**Table of Debye temperature, elastic constant C12, shear modulus and density for crystals of space group Fm-3m**

The table lists Debye temperature, elastic constant C12, shear modulus and density for 8 crystals of space group Fm-3m, all calculated with LDA in the unnamed plane-wave code.

| crystal | elastic Debye temperature (K) | C12 (GPa) | shear modulus (GPa) | density (g/cm³) |
|---|---|---|---|---|
| CoPt7 | 295 | 248.5 | 95 | 20.665 |
| LiPt7 | 309 | 221.9 | 101 | 19.958 |
| LiPd7 | 330 | 172.1 | 63 | 11.301 |
| LiAg7 | 266 | 106.3 | 40 | 10.052 |
| Zn6SnO8 | 472 | 137.8 | 65 | 6.908 |
| BaLaZr2O6 | 414 | 93.9 | 58 | 6.577 |
| BaLaTi2O6 | 603 | 122.0 | 113 | 6.536 |
| CaSiF6 | 468 | 15.3 | 30 | 2.599 |

Where the density was higher, the elastic constant C12 was mostly higher too. The comparison of LiAg7 with Zn6SnO8 ran the other way. With 10.052 g/cm³ against 6.908 g/cm³, LiAg7 had the higher density, yet its elastic constant C12 of 106.3 GPa was lower than the 137.8 GPa of Zn6SnO8. Of the crystals listed, CoPt7 had the highest density, 20.665 g/cm³, and CaSiF6 the lowest density, 2.599 g/cm³. Crystals that contain oxygen, 3 in all, averaged 6.674 g/cm³ in density, against 12.915 g/cm³ for the remaining ones.